Calculations with MACE-MPA-0 in MACE were carried out for 9 crystals of space group Pc that contain oxygen. The resulting mean nearest-neighbour distance, formation energy and density are summarized in the table. No calculation is required for the mean atomic mass, which is determined by the formula.

```
crystal    mean nearest-neighbour distance (Å)  mean atomic mass (u)  formation energy (eV/atom)  density (g/cm³)
AlGaSiO5                                 1.727                  25.6                       -2.73             3.66
TaAsP4O10                                1.653                  33.7                       -1.84             3.70
TaSbP4O10                                1.667                  36.7                       -1.87             3.99
TaBiP4O10                                1.673                  42.1                       -1.88             4.54
MgZn3O4                                  1.994                  35.6                       -1.87             4.78
ScIn3O6                                  2.137                  48.5                       -2.17             6.45
TaAsO4                                   1.869                  53.3                       -2.28             6.57
YIn3O6                                   2.179                  52.9                       -2.18             6.66
HfTiO4                                   1.925                  48.4                       -3.44             7.26
```

The mean nearest-neighbour distance is largest for YIn3O6 (2.179 Å) and smallest for TaAsP4O10 (1.653 Å). Crystals with a higher density tend to have a larger mean nearest-neighbour distance as well. Counter to the trend, TaSbP4O10 shows a mean nearest-neighbour distance of 1.667 Å, which is smaller than the 1.727 Å found for AlGaSiO5, even though TaSbP4O10 has the higher density (3.99 g/cm³ against 3.66 g/cm³). A steady rise in the mean nearest-neighbour distance is observed when a single element is replaced by its heavier group homologues (TaAsP4O10 1.653 Å, TaSbP4O10 1.667 Å, TaBiP4O10 1.673 Å).